### Calculated outward shift of the neighbours and maximum shift of a host atom of point defects in crystals that contain gallium

This entry collects the outward shift of the neighbours and maximum shift of a host atom of 12 point defects in crystals that contain gallium. The values are results of PBEsol calculations performed with the unnamed plane-wave code.

```
crystal       crystal structure                                                                        defect  mean outward shift of neighbours (Å)  max. shift of a host atom (Å)
AlGaS3                      R3c                                                   S vacancy, cell of 39 atoms                                -0.117                            1.0
Ga2SbAs                   P-4m2  Ga-on-Sb antisite, +2.4% biaxial strain in the (001) plane, cell of 32 atoms                                -0.165                            0.2
Sc3GaN4                  P4/mmm                             Ga-on-Sc antisite (site 2 of 2), cell of 32 atoms                                -0.009                            0.0
GaAlN2                      R3m                                           Ga-on-Al antisite, cell of 28 atoms                                 0.048                            0.0
GaInAsN                     R3m                                           As-on-Ga antisite, cell of 28 atoms                                 0.009                            0.1
GaCuHg2Te4                  I-4                                                  Te vacancy, cell of 31 atoms                                -0.059                            1.4
Al3GaIn2N6                   Cm                           N vacancy (next to 3 Al and 1 Ga), cell of 35 atoms                                 0.051                            0.1
ScGaCu2O4                 P-3m1                                           Ga-on-Sc antisite, cell of 32 atoms                                -0.071                            0.1
Al5Ga2Sb2As5                R3m                             Sb-on-Al antisite (site 3 of 5), cell of 42 atoms                                 0.272                            0.3
Al2GaN3                  Cmc2_1                                    Al vacancy (site 1 of 2), cell of 47 atoms                                 0.199                            0.2
AlGa2In3P6                 P31m                    In-on-P antisite (next to 1 Al and 3 In), cell of 36 atoms                                 0.169                            0.4
AlGa6P4N3                   R3m                                     N vacancy (site 2 of 3), cell of 55 atoms                                -0.065                            0.5
```

No clear relation between the outward shift of the neighbours and the maximum shift of a host atom can be discerned in this table. The mean maximum shift of a host atom is 0.1 Å for the 6 crystals that contain nitrogen, as against 0.6 Å for the rest of the table.